Below you find the densities of states near the Fermi level of 13 crystals that contain arsenic. None of these values were measured. They were calculated with r2SCAN in the unnamed code. The structures used here were not relaxed with the same method. They were relaxed beforehand with PBEsol. The average atomic mass is given for reference. It follows from the formula of each crystal.

\begin{tabular}{lrr}
\hline
crystal & DOS within 0.2 eV of the Fermi level (states/eV per atom) & mean atomic mass (u) \\
\hline
Cr3MoAs4 (P2/m) & 0.52 & 69 \\
SmCoAsF (P4/nmm) & 1.17 & 76 \\
AlIn2Sb2As (P3m1) & 0.02 & 96 \\
ZrRuAs (P-62m) & 0.60 & 89 \\
GaAl3As4 (P-3m1) & 0.25 & 56 \\
Ca2In3As3 (P4mm) & 0.26 & 81 \\
SrNiAgAs2 (I-4m2) & 0.35 & 81 \\
Zn2Ni2BiAs (P4mm) & 0.42 & 89 \\
Ga4As2PN (R3m) & 0.06 & 59 \\
La2Al2GaAs (Imm2) & 0.21 & 79 \\
KFe2As2 (I4/mmm) & 0.57 & 60 \\
In2AsN (R3m) & 0.16 & 80 \\
Li3Cu3AsP (P3m1) & 0.05 & 40 \\
\hline
\end{tabular}

The density of states near the Fermi level is highest for SmCoAsF. Its value is 1.17 states/eV per atom. The density of states near the Fermi level is lowest for AlIn2Sb2As. Its value is 0.02 states/eV per atom. Next, compare the mean atomic mass with the density of states near the Fermi level. In this table, the two show no clear relation. Some crystals contain indium. There are 3 of them. On average, their density of states near the Fermi level is 0.15 states/eV per atom. For the others, the average is 0.42 states/eV per atom.